### Electron affinity, minimum direct gap and ionisation energy of films with (100) faces

The table below lists the electron affinity, minimum direct gap and ionisation energy of 20 films with (100) faces, all calculated with HSE06@PBE in GPAW 26.7.0. The crystal structures had been relaxed beforehand with PBEsol.

| crystal | crystal structure | film | electron affinity (eV) | minimum direct gap (eV) | ionisation energy (eV) |
|---|---|---|---|---|---|
| IrSbTe(100) | Pca2_1 | 12.8 Å | 4.522 | 0.8 | 5.14 |
| Ba2ZrS4(100) | I4/mmm | 4.9 Å | 2.515 | 2.9 | 5.41 |
| Si3GeC2(100) | C2 | 14.9 Å | 4.732 | 0.7 | 5.48 |
| MgPbO2(100) | P4/nmm | 4.0 Å | 2.760 | 2.8 | 5.55 |
| Ga3AsP2(100) | I-4m2 | 5.8 Å | 4.734 | 1.4 | 5.59 |
| In2TeS(100) | Pmn2_1 | 8.4 Å | 4.277 | 1.7 | 5.70 |
| Zn2HgSe3(100) | Imm2 | 6.1 Å | 3.833 | 2.3 | 6.17 |
| NaN3(100) | C2/m | 14.8 Å | 0.877 | 5.4 | 6.29 |
| Zn2HgSeS2(100) | Imm2 | 3.9 Å | 3.461 | 3.0 | 6.50 |
| Sr2ZrHfO6(100) | I4/m | 5.7 Å | 1.407 | 5.3 | 6.50 |
| NaGeNO(100) | Pca2_1 | 14.0 Å | 2.837 | 3.7 | 6.54 |
| ZnSiN2(100) | Pna2_1 | 7.9 Å | 3.114 | 3.5 | 6.57 |
| CsCNO(100) | Pnma | 7.8 Å | 1.025 | 5.6 | 6.67 |
| Mg3Se2S(100) | I-4m2 | 8.3 Å | 3.099 | 3.8 | 6.92 |
| PbClF(100) | P4/nmm | 6.1 Å | 2.629 | 4.5 | 6.97 |
| PbBrF(100) | P4/nmm | 8.3 Å | 2.831 | 4.3 | 7.13 |
| BAsO4(100) | I-4 | 4.5 Å | 3.039 | 4.7 | 7.73 |
| AlGa3O6(100) | – | 12 Å, Al at the surface | 3.754 | 4.3 | 8.09 |
| Mg3H2Br2Cl2(100) | – | 7 Å, Br at the surface | 2.723 | 5.4 | 8.09 |
| MgAs2O6(100) | P4_2/mnm | 6.7 Å | 5.833 | 3.9 | 9.73 |

Across the table, the minimum direct gap ranges from 0.7 eV for Si3GeC2(100) to 5.6 eV for CsCNO(100). The ionisation energy tends to follow the minimum direct gap, being higher for most crystals whose minimum direct gap is larger. CsCNO(100) and MgAs2O6(100) run against this tendency. Although the minimum direct gap of CsCNO(100) is larger, 5.6 eV as against 3.9 eV, its ionisation energy (6.67 eV) is lower than that of MgAs2O6(100) (9.73 eV).